**Table of band gaps for crystals of space group Pmma**

The table lists the band gaps of 6 crystals of space group Pmma, calculated with SCAN in VASP. Structure relaxation was done separately, with PBEsol, before these runs. The column for mean atomic mass comes from the formula, not from the calculations.

| crystal | mean atomic mass (u) | band gap (eV) |
|---|---|---|
| CaPbO2 | 69.82 | 1.525 |
| SiGe | 50.36 | 0.243 |
| ZrTiGe2 | 71.09 | 0.000 |
| LaAl4Co | 50.96 | 0.000 |
| KNaLi2Te2 | 55.19 | 2.660 |
| CaSnO2 | 47.70 | 0.999 |

Sorting the rows by band gap leaves the mean atomic mass without any recognisable pattern.